# Table of minimum direct gaps for crystals that contain tin

Here are minimum direct gaps for 6 crystals that contain tin. The calculations used LDA (VWN) and were carried out in FLEUR. The input structures had been relaxed with rev-vdW-DF2. The mean atomic mass is not a result of the calculations. It follows from the formula.

<table>
<tr><th>crystal</th><th>structure</th><th>mean atomic mass (u)</th><th>minimum direct gap (eV)</th></tr>
<tr><td>SnBi2Te4</td><td>R-3m</td><td>150</td><td>0.31</td></tr>
<tr><td>Ge3SnTeSe3</td><td>Pm</td><td>88</td><td>0.49</td></tr>
<tr><td>Sn2SeS</td><td>Pmn2_1</td><td>87</td><td>0.75</td></tr>
<tr><td>SnPbO3</td><td>P4mm</td><td>75</td><td>1.87</td></tr>
<tr><td>SnO</td><td>P4/nmm</td><td>67</td><td>1.99</td></tr>
<tr><td>ZnSnO2</td><td>P2_1/m</td><td>54</td><td>1.42</td></tr>
</table>

A larger minimum direct gap tends to go with a lower mean atomic mass. SnPbO3 and ZnSnO2 are one exception to this. The minimum direct gap of SnPbO3 is larger (1.87 eV against 1.42 eV). Its mean atomic mass is higher (75 u against 54 u).